Using CP2K 2026.2, the electron affinity, band gap and ionisation energy were calculated at the PBE level for 10 films with (11-20) faces that contain selenium, and the values are summarised in the following table. Structural relaxation had been performed separately, using PBEsol, before the properties were calculated.

\begin{tabular}{lrrrrr}
\hline
crystal & crystal structure & film & electron affinity (eV) & band gap (eV) & ionisation energy (eV) \\
\hline
K4TeSe(11-20) & R-3m & 8.3 Å & 2.069 & 1.68 & 3.753 \\
La2SeO2(11-20) & P-3m1 & 6.1 Å & 1.892 & 1.93 & 3.825 \\
Cd2SnTeSe2(11-20) & P3m1 & 8.4 Å & 4.040 & 0.36 & 4.397 \\
Pb2SeS(11-20) & R-3m & 8.5 Å & 3.407 & 1.17 & 4.575 \\
SnPb4Se5(11-20) & R-3m & 4.3 Å & 3.336 & 1.35 & 4.684 \\
Zn2SeS(11-20) & R3m & 5.8 Å & 3.610 & 2.20 & 5.806 \\
Zn5Se2S3(11-20) & R3m & 3.9 Å & 2.871 & 3.00 & 5.871 \\
MgZnSe2(11-20) & – & 10 Å, Se at the surface & 3.598 & 2.32 & 5.921 \\
ZnCdSeS(11-20) & P3m1 & 6.1 Å & 3.803 & 2.14 & 5.947 \\
MgSe(11-20) & wurtzite & 8.4 Å & 3.759 & 2.83 & 6.586 \\
\hline
\end{tabular}

Values of the ionisation energy range from 3.753 eV for K4TeSe(11-20) to 6.586 eV for MgSe(11-20). In general, the ionisation energy tends to be higher where the band gap is larger. The comparison of K4TeSe(11-20) with Cd2SnTeSe2(11-20) runs counter to this trend. Although K4TeSe(11-20) has the larger band gap of the two (1.68 eV against 0.36 eV), its ionisation energy is lower (3.753 eV against 4.397 eV). Averaged over the 4 crystals that contain zinc, the ionisation energy is 5.886 eV. For the other crystals the mean is 4.637 eV.